### Computed Young's modulus and Poisson's ratio of crystals that contain indium

Below are the Young's modulus and Poisson's ratio of 18 crystals that contain indium. All values were calculated at the MACE-MPA-0 level with MACE.

```
crystal             Young's modulus (GPa)  Poisson's ratio
Mg2GaIn2Hg (Pm)                        17             0.43
In3Ag5O4 (C2/m)                        18             0.41
In2NiCu2Au (P3m1)                      64             0.40
Ga3In5Au4 (P-43m)                      39             0.39
Hf2In2O7 (C2/m)                        76             0.37
In2CuBiSe2 (I-4m2)                     40             0.35
In6As3P2N (P3m1)                       60             0.34
ZnIn4CdO8 (F-43m)                     132             0.33
Mg14InSb (P-6m2)                       41             0.33
AlIn2As2P (Imm2)                       74             0.32
InBAsP (Pmn2_1)                        74             0.31
GaIn4Sb5 (I-4m2)                       49             0.31
GaIn2Sb2P (I-4m2)                      58             0.31
Ga4In4As5P3 (P3m1)                     70             0.30
In2NiCu (P2/m)                        101             0.30
InAlN2 (P-4m2)                        191             0.30
In2PO5 (P-1)                          115             0.28
LiMg6InO8 (P4/mmm)                    241             0.23
```

As a rule, though not without exceptions, a higher Young's modulus goes together with a lower Poisson's ratio in this table. This does not hold for Hf2In2O7 and GaIn4Sb5. Although the Young's modulus of Hf2In2O7 is higher (76 GPa compared with 49 GPa), its Poisson's ratio is higher (0.37 compared with 0.31). At the upper end of the Poisson's ratio values is Mg2GaIn2Hg with 0.43. At the lower end is LiMg6InO8 with 0.23.